Below are formation energies of 8 crystals that contain arsenic. The values come from LDA calculations run in CP2K. Atomic masses were taken from the formulas. They are not calculation output.

```
crystal,structure,formation energy (eV/atom),mean atomic mass (u)
Al2Ga2AsPN2,P2,-0.57,41
Al4SbAs3,P3m1,-0.39,57
In2AsP,Pmn2_1,-0.21,84
Ga4Sb3As,P-43m,-0.18,90
AlIn2Sb2As,I-4m2,-0.16,96
In2AsN,R3m,0.03,80
AlBAs2,P-6m2,0.24,47
B8Sb3As4N,P3m1,0.30,48
```

Sorting by formation energy gives no recognisable pattern in mean atomic mass. Formation energy ranges from −0.57 eV/atom for Al2Ga2AsPN2 to 0.30 eV/atom for B8Sb3As4N. Calculations of this kind leave open whether each crystal can be made. Some of them exist only on paper.